### Table of change in volume per atom and distance to the site's neighbours for iron-doped crystals that contain oxygen

Below are 8 iron-doped crystals that contain oxygen with their change in volume per atom and distance to the site's neighbours. All values are calculated, with SevenNet-l3i5 in SevenNet 0.13.0.

| crystal | crystal structure | defect | change in volume (%) | mean distance to neighbours (Å) |
|---|---|---|---|---|
| Ba2HfTiO6 | Fm-3m | Fe-doped, cell of 40 atoms | -0.8 | 2.0999 |
| Al2CuO4 | spinel | Fe-doped, cell of 28 atoms | 0.9 | 1.9288 |
| Bi2SeO2 | I4/mmm | Fe-doped, cell of 25 atoms | -2.3 | 2.1555 |
| LaAlO3 | R-3c | Fe-doped, cell of 40 atoms | 1.3 | 1.9898 |
| ZrMnO3 | R3c | Fe-doped, cell of 40 atoms | -0.3 | 2.2170 |
| Ru3PbO8 | C2/m | Fe-doped, cell of 24 atoms | 0.1 | 2.0374 |
| MgZn2O3 | P6_3mc | Fe-doped, cell of 36 atoms | 0.3 | 2.0432 |
| ZnCdO2 | P3m1 | Fe-doped, −0.75% biaxial strain in the (0001) plane, cell of 36 atoms | 0.2 | 1.9342 |

Of the crystals listed, Fe-doped ZrMnO3 has the largest distance to the site's neighbours (2.2170 Å) and Fe-doped Al2CuO4 the smallest distance to the site's neighbours (1.9288 Å). As a rule, the distance to the site's neighbours falls as the change in volume per atom rises in this table, though not in every case. I note Fe-doped LaAlO3 and Fe-doped Al2CuO4 as one departure from the rule. The change in volume per atom of Fe-doped LaAlO3 (1.3 %) is larger than that of Fe-doped Al2CuO4 (0.9 %), and still its distance to the site's neighbours, 1.9898 Å, is larger than 1.9288 Å.